# Overview of Young's modulus, Poisson's ratio, density and transverse speed of sound in crystals that contain caesium

Below are the Young's modulus, Poisson's ratio, density and transverse speed of sound of 11 crystals that contain caesium. All values come from PBEsol calculations run in VASP 6.6.1. Calculations of this kind do not show whether all of these crystals can be made. Some of them exist only on paper.

```
crystal	structure	Young's modulus (GPa)	Poisson's ratio	density (g/cm³)	transverse speed of sound (km/s)
Cs2CuSbF6	P4/mmm	34.74	0.2977	4.88	1.661
Cs2TaNbO6	Pmm2	83.31	0.3026	5.96	2.316
Cs2Se3	Cmc2_1	18.04	0.2564	4.64	1.244
CsInSe2	I4/mcm	28.89	0.2693	5.20	1.479
Cs2InAgBr2Cl4	I4/mmm	30.86	0.3313	4.45	1.614
CsRb2Cl3	P-3m1	27.07	0.2684	3.66	1.707
Cs2MoCl6	Fm-3m	14.55	0.2950	3.61	1.247
Cs3KH4	Pm-3m	19.25	0.2103	3.16	1.587
Cs2PdCl6	Fm-3m	16.85	0.2616	3.69	1.345
CsKPt4Se6	R3m	34.38	0.2833	7.32	1.353
CsCd4P3	P4/mmm	45.65	0.2730	5.56	1.796
```

Crystals with a higher density tend to have a higher Young's modulus as well, though not without exception. Cs2Se3 is an exception to this: its density is higher than that of CsRb2Cl3 (4.64 g/cm³ against 3.66 g/cm³), yet its Young's modulus is lower (18.04 GPa against 27.07 GPa). The 4 crystals that contain chlorine have a mean density of 3.85 g/cm³, against 5.25 g/cm³ for the others. Of the crystals in the table, CsKPt4Se6 has the highest density, at 7.32 g/cm³, and Cs3KH4 has the lowest density, at 3.16 g/cm³.